For 20 films that contain silicon I calculated the surface energy, mean nearest-neighbour distance and density of states near the Fermi level with r2SCAN, using the unnamed code, and collected the results below.

```
crystal          crystal structure    film  surface energy (J/m²)  mean nearest-neighbour distance (Å)  DOS within 0.2 eV of the Fermi level (states/eV per atom)
Co2PdSi6(10-10)              P-3m1   6.5 Å                  1.790                                2.281                                                       0.43
LaRhSi(001)                  P2_13   9.5 Å                  1.429                                2.499                                                       0.71
SiSn2Pb(11-20)                 R3m   6.7 Å                  0.690                                2.718                                                       0.52
ZrTiSi3Ge(100)                  C2  10.9 Å                  1.541                                2.534                                                       0.45
CoNiSi2(010)                Pmc2_1  11.5 Å                  3.259                                2.234                                                       0.41
NiPdSiGe(100)               Pmn2_1   8.4 Å                  1.428                                2.329                                                       0.41
ThCu2Si2(100)               P4/nmm   8.2 Å                  1.526                                2.500                                                       0.44
LaCoSi(100)                 P4/nmm  10.0 Å                  1.270                                2.460                                                       0.46
W2SiC(11-20)                 P-6m2   8.9 Å                  2.693                                2.211                                                       0.37
NiPt3Si4(010)               P2_1/m   7.1 Å                  1.638                                2.305                                                       0.34
IrRuSiGe(110)                 P4mm  10.3 Å                  1.202                                2.488                                                       0.45
MoSiC2(11-20)                 P3m1   9.3 Å                  2.028                                1.892                                                       0.34
NiPtSiGe(010)               P2_1/m   7.2 Å                  1.570                                2.306                                                       0.51
Y2Sc2Si3(11-20)              P-6m2  11.8 Å                  1.094                                2.659                                                       0.63
TiNbSiGe(010)                   Cm   5.4 Å                  1.362                                2.483                                                       0.60
NiSi(001)                    P2_13  11.2 Å                  0.875                                2.307                                                       0.31
ZrTiSi4(010)                  Amm2   9.0 Å                  2.026                                2.498                                                       0.48
TiSi(010)                     Cmmm  12.6 Å                  1.200                                2.639                                                       0.63
Si2GeSnC2(100)               I-4m2   6.9 Å                  1.421                                2.003                                                       0.22
NiIrSi2(010)                Pmc2_1  11.9 Å                  2.852                                2.307                                                       0.31
```

On the whole, mean nearest-neighbour distance goes up with density of states near the Fermi level: where the density of states near the Fermi level is higher, the mean nearest-neighbour distance tends to be larger too. NiPtSiGe(010) and ThCu2Si2(100) go against this. NiPtSiGe(010) has the higher density of states near the Fermi level of the two (0.51 states/eV per atom against 0.44 states/eV per atom), yet its mean nearest-neighbour distance is smaller: 2.306 Å against 2.500 Å.

LaRhSi(001) has the highest density of states near the Fermi level in the table at 0.71 states/eV per atom, and Si2GeSnC2(100) the lowest at 0.22 states/eV per atom. 3 of the crystals contain carbon. Their density of states near the Fermi level averages 0.31 states/eV per atom, while the others come to 0.48 states/eV per atom.